The table lists the band gap, mean nearest-neighbour distance and surface energy of 13 films with (11-20) faces, calculated with PBEsol in VASP.

```
crystal            crystal structure   film  band gap (eV)  mean nearest-neighbour distance (Å)  surface energy (J/m²)
NbC(11-20)                  P6_3/mmc  4.7 Å           0.00                                2.126                  3.439
Ni2PtSi4(11-20)                 R-3m  9.2 Å           0.00                                2.283                  1.715
CoAgO2(11-20)                   R-3m  4.3 Å           0.00                                1.879                  1.579
AlAgO2(11-20)                   R-3m  4.3 Å           1.50                                1.867                  1.477
Al6CoCu2Ag(11-20)               P3m1  4.1 Å           0.00                                2.445                  1.382
InAgO2(11-20)                   R-3m  8.2 Å           0.46                                2.063                  0.956
CaSi2(11-20)                    R-3m  3.9 Å           0.00                                2.502                  0.952
CaMgSi(11-20)                  P-6m2  9.1 Å           0.00                                2.785                  0.950
GaP(11-20)                  wurtzite  5.7 Å           1.03                                2.326                  0.833
AlAuSn2(11-20)                 P-3m1  4.5 Å           0.00                                2.660                  0.656
Zn3Te2Se(11-20)                 P3m1  8.4 Å           1.73                                2.495                  0.310
Mg3HgTe2S2(11-20)               P3m1  4.3 Å           2.61                                2.478                  0.282
Mg2AsCl(11-20)                   R3m  6.5 Å           0.64                                2.533                  0.249
```

The highest surface energy belongs to NbC(11-20) (3.439 J/m²) and the lowest to Mg2AsCl(11-20) (0.249 J/m²). The surface energy tends to fall as the mean nearest-neighbour distance rises.

The tendency does not hold for CaMgSi(11-20) and Mg3HgTe2S2(11-20). Although CaMgSi(11-20) has the larger mean nearest-neighbour distance of the two (2.785 Å, 2.478 Å), its surface energy of 0.950 J/m² is higher than the 0.282 J/m² of Mg3HgTe2S2(11-20). The tendency also fails for NbC(11-20) and AlAgO2(11-20). Although NbC(11-20) has the larger mean nearest-neighbour distance of the two (2.126 Å, against 1.867 Å for AlAgO2(11-20)), its surface energy is higher: 3.439 J/m² as opposed to 1.477 J/m². The mean surface energy is 0.494 J/m² over the 3 crystals that contain magnesium and 1.330 J/m² over the remainder.